# Transverse speed of sound and longitudinal speed of sound calculated for crystals that contain zinc

A table of 10 crystals that contain zinc is given below, with the transverse speed of sound and longitudinal speed of sound of each. These quantities were computed with PBEsol, and VASP was used for the calculations.

```json
[
  {"crystal": "HgZnTe2 (R3m)", "transverse speed of sound (km/s)": 1.6, "longitudinal speed of sound (km/s)": 3.142},
  {"crystal": "ZnCd5Te4Se2 (P3m1)", "transverse speed of sound (km/s)": 1.6, "longitudinal speed of sound (km/s)": 3.378},
  {"crystal": "MgZn2CdTe4 (Pm)", "transverse speed of sound (km/s)": 1.8, "longitudinal speed of sound (km/s)": 3.549},
  {"crystal": "ZnCdHgS3 (P3m1)", "transverse speed of sound (km/s)": 1.9, "longitudinal speed of sound (km/s)": 4.003},
  {"crystal": "ZnSn3Te4 (Pm-3m)", "transverse speed of sound (km/s)": 2.0, "longitudinal speed of sound (km/s)": 3.603},
  {"crystal": "ZnCd2S3 (P3m1)", "transverse speed of sound (km/s)": 2.1, "longitudinal speed of sound (km/s)": 4.456},
  {"crystal": "Zn3Te2Se (Imm2)", "transverse speed of sound (km/s)": 2.1, "longitudinal speed of sound (km/s)": 3.962},
  {"crystal": "V2ZnCdO7 (C2)", "transverse speed of sound (km/s)": 2.3, "longitudinal speed of sound (km/s)": 5.421},
  {"crystal": "MgZn3Se2S2 (R3m)", "transverse speed of sound (km/s)": 2.5, "longitudinal speed of sound (km/s)": 4.852},
  {"crystal": "ZnWO4 (P2/c)", "transverse speed of sound (km/s)": 2.7, "longitudinal speed of sound (km/s)": 5.457}
]
```

The lowest longitudinal speed of sound in this set, 3.142 km/s, belongs to HgZnTe2, and the highest longitudinal speed of sound, 5.457 km/s, belongs to ZnWO4. When the crystals are compared in pairs, the one with the higher longitudinal speed of sound usually also has the higher transverse speed of sound. Not all crystals follow the trend, as ZnCdHgS3 and ZnSn3Te4 show. The longitudinal speed of sound is higher for ZnCdHgS3 (4.003 km/s versus 3.603 km/s), but the transverse speed of sound of ZnCdHgS3, 1.9 km/s, is lower than that of ZnSn3Te4, 2.0 km/s. If only the 5 crystals that contain tellurium are considered, a mean longitudinal speed of sound of 3.527 km/s is obtained, compared with 4.838 km/s for the remaining crystals.